Phosphorus-doped crystals that contain sulfur: distance to the site's neighbours and substitution energy

For 18 phosphorus-doped crystals that contain sulfur, the table gives distance to the site's neighbours and substitution energy. The values come from PBE+D3(BJ) calculations that I run in VASP.

<table>
<tr><th>crystal</th><th>crystal structure</th><th>defect</th><th>mean distance to neighbours (Å)</th><th>substitution energy (eV)</th></tr>
<tr><td>Al2SeS</td><td>R3m</td><td>P-doped, cell of 32 atoms</td><td>2.32</td><td>2.192</td></tr>
<tr><td>Al4TeSe2S</td><td>P3m1</td><td>P-doped, cell of 32 atoms</td><td>2.33</td><td>1.548</td></tr>
<tr><td>Mo2SeS3</td><td>P-3m1</td><td>P-doped, cell of 36 atoms</td><td>2.41</td><td>1.738</td></tr>
<tr><td>Mo2Se3S</td><td>P3m1</td><td>P-doped, cell of 36 atoms</td><td>2.42</td><td>1.648</td></tr>
<tr><td>NbW2MoS8</td><td>P-6m2</td><td>P-doped, cell of 36 atoms</td><td>2.42</td><td>1.878</td></tr>
<tr><td>WS2</td><td>P6_3/mmc</td><td>P-doped, +2% biaxial strain in the (0001) plane, cell of 24 atoms</td><td>2.43</td><td>1.724</td></tr>
<tr><td>ReMo3Se3S5</td><td>Pm</td><td>P-doped, cell of 24 atoms</td><td>2.43</td><td>-0.002</td></tr>
<tr><td>NbW3S8</td><td>Pmm2</td><td>P-doped, cell of 24 atoms</td><td>2.43</td><td>1.859</td></tr>
<tr><td>MoTeS</td><td>P3m1</td><td>P-doped, cell of 36 atoms</td><td>2.43</td><td>0.359</td></tr>
<tr><td>WSeS</td><td>P-6m2</td><td>P-doped, cell of 36 atoms</td><td>2.44</td><td>1.773</td></tr>
<tr><td>TaWSe2S2</td><td>P3m1</td><td>P-doped, cell of 36 atoms</td><td>2.44</td><td>1.319</td></tr>
<tr><td>Mo4Se5S3</td><td>P3m1</td><td>P-doped, cell of 36 atoms</td><td>2.44</td><td>1.652</td></tr>
<tr><td>WMoTe2S2</td><td>P3m1</td><td>P-doped, cell of 36 atoms</td><td>2.45</td><td>-0.095</td></tr>
<tr><td>TiSnSeS3</td><td>P3m1</td><td>P-doped, cell of 24 atoms</td><td>2.46</td><td>1.746</td></tr>
<tr><td>TiSnS4</td><td>P-3m1</td><td>P-doped, −0.8% biaxial strain in the (0001) plane, cell of 24 atoms</td><td>2.46</td><td>2.133</td></tr>
<tr><td>HfS2</td><td>CdI2 type</td><td>P-doped, +1.6% biaxial strain in the (0001) plane, cell of 27 atoms</td><td>2.57</td><td>2.745</td></tr>
<tr><td>HfSn2SeS5</td><td>P3m1</td><td>P-doped, cell of 36 atoms</td><td>2.62</td><td>1.719</td></tr>
<tr><td>Sb2Te2S</td><td>P3m1</td><td>P-doped, cell of 45 atoms</td><td>2.68</td><td>1.037</td></tr>
</table>

I see no clear relation between the substitution energy and the distance to the site's neighbours in this table. The substitution energy is highest for P-doped HfS2, at 2.745 eV, and lowest for P-doped WMoTe2S2, at -0.095 eV. The crystals that contain tellurium (4 of them) have a mean substitution energy of 0.712 eV, the others one of 1.723 eV.

Each defect is neutral, and its energy is for atoms exchanged with the pure elements.